**Crystals of three elements and their bulk modulus and density**

Listed here are 12 crystals of three elements with their bulk modulus and density. The values come from calculations with MACE-MPA-0, run in MACE.

```
crystal    structure  bulk modulus (GPa)  density (g/cm³)
Mg3Te2Se        P3m1               40.61              3.5
Al2CoAg         P3m1              109.41              6.2
Li12BiSb3      Pm-3m               32.00              3.8
Hf3V2N5         R-3m              241.01             11.2
Ti2NbN3       I4/mmm              267.81              6.4
BPC2          P222_1              164.01              3.3
Y4Bi3Sb        Pm-3m               53.39              7.3
LaTaTe4       Cmc2_1               38.29              7.1
Y4AlN5          C2/m              163.42              5.5
Zn2GeO3           C2              102.24              5.4
MgCoO2          Ama2              106.77              3.8
AlGa5N6         P31m              158.46              5.5
```

In this set, the bulk modulus does not follow the density in any recognizable way.